Calculated with LDA in SIESTA 5.4.2, the minimum direct gaps of 13 crystals that contain sodium are collected in the table below. The crystal structures had been relaxed with PBE before these calculations. The mean atomic mass is not a calculated result but follows from the formula.

| crystal | mean atomic mass (u) | minimum direct gap (eV) |
|---|---|---|
| NaLiCu2Te2 (P-3m1) | 68.7 | 0.7 |
| NaYZr2O6 (Amm2) | 39.0 | 3.7 |
| NaHO (P2_1/m) | 13.3 | 2.6 |
| NaBiSe2 (Fd-3m) | 97.5 | 1.5 |
| NaZnHCl2 (Pmmm) | 32.1 | 3.2 |
| Na2In2GeS6 (Cc) | 49.1 | 2.1 |
| NaAgO (P-42m) | 49.0 | 0.6 |
| NaLiSe (half-Heusler) | 36.3 | 2.4 |
| K2NaScF6 (P4/mmm) | 26.0 | 4.8 |
| Na2TaAsO6 (R-3) | 39.8 | 2.2 |
| NaAlSiO4 (P6_3) | 20.3 | 4.0 |
| NaAg4Br5 (C2/m) | 85.4 | 1.2 |
| NaLiNb2O6 (R3) | 31.2 | 3.1 |

Taken over the whole table, a lower mean atomic mass is mostly found together with a larger minimum direct gap. An exception is NaYZr2O6 against NaHO: NaYZr2O6 has the larger minimum direct gap of the two (3.7 eV against 2.6 eV), yet its mean atomic mass of 39.0 u is higher than that of NaHO (13.3 u). Of all entries, K2NaScF6 shows the largest minimum direct gap and NaAgO the smallest, with 4.8 eV and 0.6 eV respectively.